The 12 point defects in crystals that contain nitrogen in this table are compared by density of states near the Fermi level and defect formation energy. The calculations used PBE and were run in Quantum ESPRESSO.

| crystal | crystal structure | defect | DOS within 0.4 eV of the Fermi level (states/eV per atom) | defect formation energy (eV) |
|---|---|---|---|---|
| Ti3CN2 | P-3m1 | C vacancy, cell of 23 atoms | 0.4 | 1.1 |
| TiNb2CN2 | P-3m1 | Ti vacancy, cell of 23 atoms | 0.3 | 2.8 |
| TiN | I4/mmm | N vacancy, +3.6% biaxial strain in the (001) plane, cell of 31 atoms | 0.5 | -1.0 |
| HfTi2N3 | I4/mmm | Hf vacancy, cell of 29 atoms | 0.3 | 2.9 |
| VN | P6_3/mmc | V vacancy (site 1 of 2), cell of 31 atoms | 0.6 | 2.1 |
| ZrTi2N3 | P-3m1 | H interstitial, cell of 25 atoms | 0.4 | 1.8 |
| TaWN2 | Imm2 | N vacancy, cell of 31 atoms | 0.3 | 1.5 |
| Ta3CN2 | P-6m2 | N vacancy, cell of 23 atoms | 0.4 | 3.8 |
| W3MoN4 | P3m1 | Mo vacancy, cell of 31 atoms | 0.6 | 1.4 |
| Zr3TiN2 | Amm2 | N interstitial, cell of 25 atoms | 0.5 | -2.8 |
| Nb2WCN2 | P3m1 | O interstitial, cell of 25 atoms | 0.2 | 3.9 |
| HfNbCN | P3m1 | Nb vacancy, cell of 35 atoms | 0.2 | 5.2 |

With some exceptions, the crystals with higher defect formation energies are those with lower densities of states near the Fermi level. The tendency does not hold for the V vacancy in VN and the C vacancy in Ti3CN2. The defect formation energy of the V vacancy in VN, 2.1 eV, is higher than that of the C vacancy in Ti3CN2, 1.1 eV, but its density of states near the Fermi level, 0.6 states/eV per atom, is higher than the 0.4 states/eV per atom of the C vacancy in Ti3CN2. The Nb vacancy in HfNbCN has the highest defect formation energy in the table (5.2 eV). The lowest defect formation energy is found for the N interstitial in Zr3TiN2 (-2.8 eV). Here the defects are neutral. In computing their energies, atoms are taken from or returned to the pure elements.